### Calculated elastic constant C13, elastic constant C11, density and Poisson's ratio of crystals of two elements

This table holds 7 crystals of two elements. Its columns give the elastic constant C13, elastic constant C11, density and Poisson's ratio. All values came from MACE-MPA-0 calculations in MACE.

| crystal | C13 (GPa) | C11 (GPa) | density (g/cm³) | Poisson's ratio |
|---|---|---|---|---|
| Re3P (I-42m) | 289 | 549 | 17.49 | 0.377 |
| Cu7Mo6 (R-3m) | 179 | 361 | 9.68 | 0.358 |
| MgAg (R-3m) | 33 | 93 | 5.77 | 0.327 |
| VO2 (rutile) | 170 | 273 | 4.44 | 0.321 |
| AgRu3 (P4/mmm) | 125 | 370 | 11.52 | 0.288 |
| Si3Ge (P-4m2) | 60 | 151 | 3.09 | 0.260 |
| ThAl2 (P6/mmm) | 65 | 202 | 6.80 | 0.223 |

Of all the crystals, Re3P reached the highest density: 17.49 g/cm³. Si3Ge had the lowest density: 3.09 g/cm³. We saw a tendency in the table. Where the elastic constant C11 was higher, the density was mostly higher too. An exception appeared with VO2. Its elastic constant C11 of 273 GPa exceeded the 93 GPa of MgAg. Its density of 4.44 g/cm³ was nonetheless lower than that of MgAg, which was 5.77 g/cm³.